## Calculated defect formation energy, maximum shift of a host atom and outward shift of the neighbours for point defects in crystals that contain platinum

The table below lists defect formation energy, maximum shift of a host atom and outward shift of the neighbours for 9 point defects in crystals that contain platinum, all calculated with SevenNet-0 in SevenNet.

```
crystal     crystal structure                                                      defect  defect formation energy (eV)  max. shift of a host atom (Å)  mean outward shift of neighbours (Å)
Nb3Pt                   Pm-3n                         Nb-on-Pt antisite, cell of 32 atoms                        -0.391                           0.01                                 -0.01
PtSb2                    Pa-3                         Sb-on-Pt antisite, cell of 24 atoms                         0.402                           0.23                                  0.23
Cu3Pt              Cu3Au type                                Pt vacancy, cell of 31 atoms                         0.874                           0.05                                 -0.05
PdPtGe2                Pmn2_1                                Pd vacancy, cell of 31 atoms                         1.067                           0.22                                 -0.08
FePt3              Cu3Au type                                Fe vacancy, cell of 31 atoms                         1.239                           0.01                                 -0.01
PdPt3Si4                   Pm                                Pd vacancy, cell of 31 atoms                         1.426                           0.23                                 -0.09
NiPtSi2                Pmn2_1                                Pt vacancy, cell of 31 atoms                         1.875                           0.31                                 -0.09
Ti2Pt2SiGe                R3m  Pt vacancy (next to 3 Ge, 1 Si and 4 Ti), cell of 23 atoms                         2.336                           0.29                                 -0.18
Cs2PtCl6                Fm-3m                                Pt vacancy, cell of 35 atoms                         4.093                           1.97                                 -0.14
```

In most cases a larger maximum shift of a host atom goes along with a higher defect formation energy. The Sb-on-Pt antisite in PtSb2 goes against this: its maximum shift of a host atom is larger than that of the Fe vacancy in FePt3 (0.23 Å against 0.01 Å), yet its defect formation energy is lower (0.402 eV against 1.239 eV).

All defects here are neutral. Energies refer to atoms exchanged with the pure elements.